### Table of densities of states near the Fermi level for crystals that contain tantalum

For 14 crystals that contain tantalum, we report the densities of states near the Fermi level as obtained from calculations with PBEsol, run in SIESTA. The calculations start from crystal structures that had previously been relaxed with PBE. The mean atomic mass listed here follows from the formula and is therefore independent of the calculations.

| crystal | mean atomic mass (u) | DOS within 0.2 eV of the Fermi level (states/eV per atom) |
|---|---|---|
| TaNb3B3C (R3m) | 63.01 | 0.29 |
| ZrTaMn (Imma) | 109.04 | 0.78 |
| TaGaGeC (P3m1) | 83.83 | 0.42 |
| TaWMo2P4 (Pmm2) | 85.07 | 0.38 |
| Ta2NbRu3 (P4/mmm) | 126.34 | 0.76 |
| K2TaNbS6 (Pmm2) | 54.44 | 0.14 |
| TaNb2Ru3 (P4/mmm) | 111.66 | 1.03 |
| TiTa2C3 (Immm) | 74.30 | 0.31 |
| TiTaSi4 (F222) | 56.86 | 0.26 |
| Ta3CN2 (Amm2) | 97.15 | 0.22 |
| TaSbSe5 (I4mm) | 99.65 | 0.46 |
| Ta3WSi4 (Pmm2) | 104.88 | 0.45 |
| TaBrN (Cmmm) | 91.62 | 0.45 |
| Hf2TaC3 (I4/mmm) | 95.66 | 0.22 |

The density of states near the Fermi level ranges from 0.14 states/eV per atom for K2TaNbS6 up to 1.03 states/eV per atom for TaNb2Ru3. Across the table, crystals with a higher mean atomic mass tend to have a higher density of states near the Fermi level as well, although the trend is not strict. One departure from this trend is Ta3CN2: its mean atomic mass of 97.15 u is higher than that of TaGaGeC (83.83 u), yet its density of states near the Fermi level, 0.22 states/eV per atom, is lower than the 0.42 states/eV per atom of TaGaGeC. The crystals Hf2TaC3 and TiTa2C3 likewise depart from the tendency. Although Hf2TaC3 has the higher mean atomic mass of the two, 95.66 u against 74.30 u for TiTa2C3, it shows the lower density of states near the Fermi level, 0.22 states/eV per atom against 0.31 states/eV per atom. Averaged over the 5 crystals that contain carbon, the density of states near the Fermi level is 0.29 states/eV per atom. For the remaining crystals the mean is 0.52 states/eV per atom.